Calculated substitution energy and gap between filled and empty levels for silicon-doped crystals that contain oxygen

Each row of the table is one of 8 silicon-doped crystals that contain oxygen, and the columns give the substitution energy and gap between filled and empty levels. All values come from calculations with PBEsol, run in Quantum ESPRESSO 7.5.

```
crystal    crystal structure                                                             defect  substitution energy (eV)  gap between filled and empty levels (eV)
AlGaAg2O4              P-3m1                                         Si-doped, cell of 32 atoms                     -1.46                                      0.00
CsAlO2              I4_1/amd  Si-doped, −1% biaxial strain in the (001) plane, cell of 32 atoms                      2.77                                      0.00
AlCuO2                  R-3m                                         Si-doped, cell of 28 atoms                      2.66                                      0.00
AlAgO2              P6_3/mmc                                         Si-doped, cell of 32 atoms                      1.74                                      0.00
SrTiO3                I4/mcm                                         Si-doped, cell of 40 atoms                     10.35                                      0.07
Ca2SnO4                 Pbam                                         Si-doped, cell of 28 atoms                     -2.05                                      2.75
CaCdC2O6                 R-3                                         Si-doped, cell of 40 atoms                     -1.96                                      3.23
Mg2GeSnO6                 R3                                         Si-doped, cell of 40 atoms                     -2.75                                      3.24
```

Averaged over the 4 crystals that contain aluminium, the gap between filled and empty levels is 0.00 eV. For the remaining crystals the mean is 2.32 eV. As a general tendency, the substitution energy is lower where the gap between filled and empty levels is larger. Compare Si-doped SrTiO3 with Si-doped AlGaAg2O4. Although Si-doped SrTiO3 has the larger gap between filled and empty levels (0.07 eV, against 0.00 eV for Si-doped AlGaAg2O4), its substitution energy of 10.35 eV is higher than the -1.46 eV of Si-doped AlGaAg2O4. For all defects, the charge is zero and the energy is based on exchanging atoms with the pure elements.